# Band gap, effective electron mass and mean nearest-neighbour distance calculated for crystals of space group I-4

For 12 crystals of space group I-4, the band gap, effective electron mass and mean nearest-neighbour distance were computed at the PBEsol level with VASP. The results are collected in the table.

```
crystal     band gap (eV)  electron mass (mₑ)  mean nearest-neighbour distance (Å)
AlTlAg2S4           0.443                 0.1                               2.3632
ZrHfSn2O8           3.100                 0.4                               2.0136
AgSiBO4             2.435                 0.5                               1.6235
YV2AlO8             2.048                 3.1                               1.7994
MgZnSnSe4           1.194                 0.2                               2.4842
BeAg2SnS4           0.868                 0.2                               2.2451
ZnAgAsO4            0.731                 0.3                               1.8401
Zr2HfSnS8           0.849                 0.5                               2.4802
Li3TlH8N4           1.674                 1.3                               1.3365
CrAgMoBiO8          1.232                 1.7                               1.8397
MgZn4O5             1.104                 0.2                               1.9704
LiIn2AgSe4          0.763                 0.1                               2.5582
```

The largest mean nearest-neighbour distance in the table is found for LiIn2AgSe4 (2.5582 Å), the smallest for Li3TlH8N4 (1.3365 Å). Crystals with a larger mean nearest-neighbour distance tend to have a smaller effective electron mass.

This tendency is not followed by Zr2HfSnS8 and MgZn4O5. Although Zr2HfSnS8 has the larger mean nearest-neighbour distance (2.4802 Å against 1.9704 Å), its effective electron mass is larger (0.5 mₑ against 0.2 mₑ). Although ZnAgAsO4 and CrAgMoBiO8 have almost equal mean nearest-neighbour distances, 1.8401 Å and 1.8397 Å, their effective electron masses are clearly different, at 0.3 mₑ and 1.7 mₑ. It cannot be concluded from calculations of this kind that all of these crystals can be made. Some exist only on paper.